Calculated here with PBE in Quantum ESPRESSO: mean nearest-neighbour distance, formation energy and minimum direct gap of 18 crystals that contain lead, one row per crystal. Mean atomic mass comes from the chemical formula, not from the calculations.

```
crystal                     mean nearest-neighbour distance (Å)  formation energy (eV/atom)  mean atomic mass (u)  minimum direct gap (eV)
CaTi2PbSO5 (Amm2)                                         2.030                       -2.45                    46                     1.86
HfAl2PbO6 (P4/mmm)                                        2.002                       -2.46                    54                     3.06
BaTi2PbO6 (P4/mmm)                                        2.156                       -2.68                    54                     1.94
ZrTiPb2O6 (R3m)                                           2.063                       -2.39                    65                     2.84
HgPb2B2O6 (R-3m)                                          1.727                       -1.49                    67                     1.45
SrPbCl4 (R-3m)                                            3.044                       -1.88                    73                     4.15
HfTiPb2O6 (I4/m)                                          2.136                       -2.41                    74                     2.43
SnPbO3 (P4mm)                                             2.160                       -1.34                    75                     1.73
CsInPb2F6 (R3)                                            2.494                       -2.32                    78                     3.63
ZrHfPb2O6 (R3m)                                           2.127                       -2.53                    78                     3.10
HfSnPb2O6 (Fm-3m)                                         2.240                       -1.95                    81                     2.52
WPb2O5 (Pnma)                                             2.056                       -1.66                    85                     1.79
Ag2GePbSe4 (I-4)                                          2.558                       -0.24                   101                     1.02
RbPbIBr2 (P4/mmm)                                         3.275                       -1.25                   116                     1.49
CsPbBr3 (cubic perovskite)                                3.252                       -1.40                   116                     1.79
SnPb2TeS2 (I4mm)                                          2.858                       -0.42                   121                     0.96
Pb3SeS2 (C2/m)                                            3.012                       -0.55                   127                     0.45
Sn2Pb3Te3Se2 (I4mm)                                       3.042                       -0.40                   140                     0.28
```

Range of mean nearest-neighbour distance: from 1.727 Å for HgPb2B2O6 up to 3.275 Å for RbPbIBr2. There is a general tendency for a larger mean nearest-neighbour distance to come with a higher mean atomic mass. An exception is SrPbCl4 against WPb2O5. Its mean nearest-neighbour distance is larger (3.044 Å against 2.056 Å), yet its mean atomic mass is lower (73 u against 85 u). A further pair goes against the trend as well. Compared with Sn2Pb3Te3Se2, RbPbIBr2 has the larger mean nearest-neighbour distance, 3.275 Å against 3.042 Å, but its mean atomic mass, at 116 u, is lower than the 140 u of Sn2Pb3Te3Se2.